**Calculated mean nearest-neighbour distance and maximum zone-centre phonon frequency without LO shift of crystals of four elements**

The mean nearest-neighbour distance and maximum zone-centre phonon frequency without LO shift given here for 8 crystals of four elements were calculated, with HSE06 as the method and the unnamed code as the code.

```
crystal              mean nearest-neighbour distance (Å)  max. phonon at Γ, no LO shift (cm⁻¹)
La2TiInO6 (R-3)                                     2.12                                688.98
Zr4PdPt3Ge4 (P-43m)                                 2.66                                245.78
LiAgB2S4 (I-4)                                      2.08                                691.14
SrCuSeF (P4/nmm)                                    2.51                                296.61
Zn2AlAgTe4 (I-42m)                                  2.66                                314.15
LuScV2O8 (I-4m2)                                    1.78                                964.47
AlGaCu2S4 (I-4)                                     2.28                                437.79
Zn2GaAgSe4 (I-42m)                                  2.46                                250.46
```

- The maximum zone-centre phonon frequency without LO shift ranges from 245.78 cm⁻¹ for Zr4PdPt3Ge4 to 964.47 cm⁻¹ for LuScV2O8.
- In most cases, the crystal with the larger mean nearest-neighbour distance has the lower maximum zone-centre phonon frequency without LO shift.
- Compare Zn2AlAgTe4 and Zn2GaAgSe4: Zn2AlAgTe4 has a larger mean nearest-neighbour distance, 2.66 Å against 2.46 Å, and still its maximum zone-centre phonon frequency without LO shift of 314.15 cm⁻¹ is higher than the 250.46 cm⁻¹ of Zn2GaAgSe4.